The band gaps listed here for 10 crystals of space group Amm2 that contain lead are calculated values (LAK, VASP 6.6.1). Structures were relaxed beforehand with PBE. Mean atomic masses come from the chemical formulas, not from the calculations.

| crystal | mean atomic mass (u) | band gap (eV) |
|---|---|---|
| HfTiPb2O6 | 73.68 | 3.385 |
| Zr2HfPb3O9 | 75.10 | 3.264 |
| Zr2TiPb3O9 | 66.39 | 3.231 |
| SrSn2PbO6 | 62.82 | 2.212 |
| BaSn2PbO6 | 67.79 | 1.875 |
| NbPb2SbO6 | 72.51 | 1.766 |
| Sn2Pb4TeSeS4 | 116.75 | 1.235 |
| Al13Co2Pb | 42.24 | 0.000 |
| Zn3AlPt3Pb | 126.95 | 0.000 |
| Cu5AgPb2 | 105.00 | 0.000 |

No consistent trend links mean atomic mass and band gap in these data.